## A table of substitution energy, change in volume per atom and distance to the site's neighbours for point defects in crystals that contain sulfur

Unnamed-code calculations at the r2SCAN+D3(BJ) level supplied the substitution energy, change in volume per atom and distance to the site's neighbours of the 13 point defects in crystals that contain sulfur collected here.

| crystal | crystal structure | defect | substitution energy (eV) | change in volume (%) | mean distance to neighbours (Å) |
|---|---|---|---|---|---|
| Bi3Te2S | P-3m1 | O-doped, cell of 36 atoms | −0.43 | −1.9 | 2.3228 |
| GeS2 | P4_2/nmc | Sn-doped, cell of 24 atoms | −0.02 | 2.3 | 2.3948 |
| NbS2 | CdI2 type | Ta-doped, cell of 27 atoms | −0.13 | 0.2 | 2.4473 |
| CuSbS2 | Pnma | Pt-doped, cell of 32 atoms | 1.12 | 1.6 | 2.4660 |
| Zn2In2S5 | R3m | Ag-doped, cell of 36 atoms | 1.60 | 1.1 | 2.4714 |
| HfS2 | CdI2 type | Ga-doped, cell of 27 atoms | 5.07 | −2.4 | 2.4871 |
| W3MoS8 | P-6m2 | Cl-doped, cell of 36 atoms | 1.60 | −0.1 | 2.5142 |
| NbWMo2S8 | Pm | As-doped, cell of 36 atoms | 2.07 | −0.2 | 2.5305 |
| Sb2AsS2 | C2/m | In-doped, cell of 30 atoms | 0.15 | −0.2 | 2.6149 |
| BiS2 | C2/m | Sb-doped, cell of 36 atoms | 0.36 | −0.1 | 2.7102 |
| Pt4Te7S | P3m1 | Br-doped, cell of 36 atoms | 0.65 | 0.2 | 2.7470 |
| InSbTe2S | R3m | Se-doped, cell of 35 atoms | −0.18 | −0.3 | 2.7888 |
| Pt2Sn3S10 | C2/m | Br-doped, cell of 45 atoms | 0.53 | 0.8 | 2.8401 |

Ga-doped HfS2 has the smallest change in volume per atom in the set, −2.4 %, while that of Sn-doped GeS2 is the largest, at 2.3 %. As far as this table goes, change in volume per atom and distance to the site's neighbours appear unrelated.